Calculated maximum gap near the Fermi level, outward shift of the neighbours and maximum shift of a host atom for selenium vacancies

Calculated with PBEsol in GPAW, the maximum gap near the Fermi level, outward shift of the neighbours and maximum shift of a host atom of 15 selenium vacancies are listed here.

| crystal | crystal structure | defect | max. gap near the Fermi level (eV) | mean outward shift of neighbours (Å) | max. shift of a host atom (Å) |
|---|---|---|---|---|---|
| HfSeS | – | Se vacancy (site 1 of 3), sheet, cell of 26 atoms | 0.891 | 0.31 | 0.32 |
| Sn3Se2S4 | – | Se vacancy, sheet, cell of 26 atoms | 0.660 | 0.08 | 0.55 |
| GaCuSe2 | I-42d | Se vacancy, cell of 31 atoms | 0.412 | 0.06 | 0.64 |
| InCuSeS | Pmm2 | Se vacancy, cell of 31 atoms | 0.357 | 0.03 | 0.53 |
| Na2Li2TeSe | R3m | Se vacancy, cell of 23 atoms | 0.590 | 0.02 | 0.44 |
| SrSe | I4/mmm | Se vacancy, +3% biaxial strain in the (001) plane, cell of 31 atoms | 1.730 | 0.01 | 0.03 |
| WSe2 | – | Se vacancy, sheet, cell of 35 atoms | 1.211 | −0.05 | 0.15 |
| Zn7Te3Se2S2 | Cm | Se vacancy (site 2 of 2), cell of 27 atoms | 1.152 | −0.08 | 0.82 |
| ZnHgTeSe | P2 | Se vacancy (3-fold site), cell of 23 atoms | 0.434 | −0.11 | 1.25 |
| ZnCdSe2 | P-4m2 | Se vacancy, cell of 31 atoms | 1.297 | −0.13 | 0.73 |
| GaSe | – | Se vacancy, sheet, cell of 31 atoms | 1.453 | −0.19 | 0.44 |
| GaInSe2 | – | Se vacancy (next to 3 Ga), sheet, cell of 35 atoms | 0.536 | −0.20 | 0.23 |
| Ge3TeSeS | Cm | Se vacancy, cell of 23 atoms | 0.225 | −0.23 | 0.53 |
| Zn2SeS | R3m | Se vacancy, cell of 27 atoms | 2.090 | −0.31 | 0.61 |
| Ga4SnSe7 | Pc | Se vacancy (site 6 of 7), cell of 23 atoms | 0.352 | −0.40 | 0.49 |

The maximum gap near the Fermi level is largest for the Se vacancy in Zn2SeS and smallest for the Se vacancy in Ge3TeSeS. Maximum gap near the Fermi level and maximum shift of a host atom show no clear relation in this table.